Volume per atom, density and formation energy for a set of crystals that contain palladium

For 15 crystals that contain palladium, the volume per atom, density and formation energy were calculated with r2SCAN using the unnamed code. The values are given below. Unlike the other columns, the mean atomic mass is taken from the formula rather than from the calculations.

| crystal | structure | volume per atom (Å³) | mean atomic mass (u) | density (g/cm³) | formation energy (eV/atom) |
|---|---|---|---|---|---|
| SrCuPdGe2 | I-4m2 | 19.2 | 81 | 6.97 | -0.56 |
| CaPd4O8 | R-3m | 14.1 | 46 | 5.38 | -0.83 |
| PdPt3Te3Se5 | R3 | 21.6 | 122 | 9.40 | -0.25 |
| Pd3PtSi8 | Pm-3m | 16.0 | 62 | 6.39 | -0.21 |
| AuPd2Sn | P4/mmm | 16.9 | 132 | 12.97 | -0.33 |
| Co3PdSi8 | C2/m | 13.2 | 42 | 5.32 | -0.37 |
| In3Pd2 | P-3m1 | 20.0 | 111 | 9.27 | -0.56 |
| Ni2PdPtSi2Ge2 | Pm | 14.1 | 78 | 9.10 | -0.43 |
| Zn2AuPd | Heusler | 14.7 | 109 | 12.24 | -0.41 |
| KEuCu5Pd5 | Cmm2 | 16.9 | 87 | 8.51 | -0.21 |
| NiPd | Fd-3m | 13.0 | 83 | 10.51 | 0.06 |
| InCuPd2 | P-6m2 | 16.0 | 98 | 10.17 | -0.16 |
| FePd | CsCl type | 14.0 | 81 | 9.59 | -0.02 |
| Li2PdH2 | I4/mmm | 9.8 | 24 | 4.15 | -0.47 |
| InNiPdSb | Pmn2_1 | 18.2 | 100 | 9.15 | -0.32 |

In terms of volume per atom, PdPt3Te3Se5 comes out on top with 21.6 Å³, and Li2PdH2 at the bottom with 9.8 Å³. Where a crystal has a higher mean atomic mass than another, its volume per atom is in most cases larger as well.

An exception is found for Zn2AuPd and SrCuPdGe2: Zn2AuPd has the higher mean atomic mass of the two (109 u against 81 u), yet its volume per atom is smaller (14.7 Å³ against 19.2 Å³). A mean volume per atom of 18.1 Å³ is obtained for the 3 crystals that contain indium, compared with 15.3 Å³ for the others.